We calculate the density, mean nearest-neighbour distance and maximum zone-centre phonon frequency without LO shift of 17 crystals of space group C2/m with MACE-MPA-0, using MACE, and collect the values in the table below.

```
crystal,density (g/cm³),mean nearest-neighbour distance (Å),"max. phonon at Γ, no LO shift (cm⁻¹)"
Zn2BeHg2O5,7.74,1.93,850
Sr4CoCuN4,4.83,2.09,720
LaTaPb2O6,8.71,2.16,714
Hf2TiWC4,11.71,2.22,703
Zr2Ta3C5,11.00,2.25,667
ZrNb5C6,7.44,2.25,638
AlGa4N5,6.60,2.10,626
ScInO3,5.29,2.08,617
YScN2,5.08,2.31,611
FeRuBi2O6,8.52,2.04,576
Hf5TiN6,12.46,2.24,491
Pd5Si3Ge2,7.87,2.46,352
Al3Ni2Rh,6.59,2.51,350
Mg4ZnS5,3.06,2.59,314
NbCuSe3,5.55,2.40,257
Co2Ni3Cu,8.88,2.46,254
Ta2Co3NiRu2,12.57,2.64,246
```

Zn2BeHg2O5 has the highest maximum zone-centre phonon frequency without LO shift in the table, at 850 cm⁻¹, and Ta2Co3NiRu2 the lowest, at 246 cm⁻¹. Crystals with a higher maximum zone-centre phonon frequency without LO shift mostly have a smaller mean nearest-neighbour distance. The tendency does not hold between Hf2TiWC4 and FeRuBi2O6: the maximum zone-centre phonon frequency without LO shift is 703 cm⁻¹ for Hf2TiWC4 and 576 cm⁻¹ for FeRuBi2O6, but the mean nearest-neighbour distance is 2.22 Å for Hf2TiWC4 and 2.04 Å for FeRuBi2O6, so Hf2TiWC4 has the larger mean nearest-neighbour distance. A further exception is LaTaPb2O6. Compared with ScInO3, it shows a higher maximum zone-centre phonon frequency without LO shift (714 cm⁻¹ versus 617 cm⁻¹) but a mean nearest-neighbour distance that is larger (2.16 Å versus 2.08 Å). For the 3 crystals that contain nickel, the mean maximum zone-centre phonon frequency without LO shift comes to 283 cm⁻¹. The remaining crystals average 581 cm⁻¹.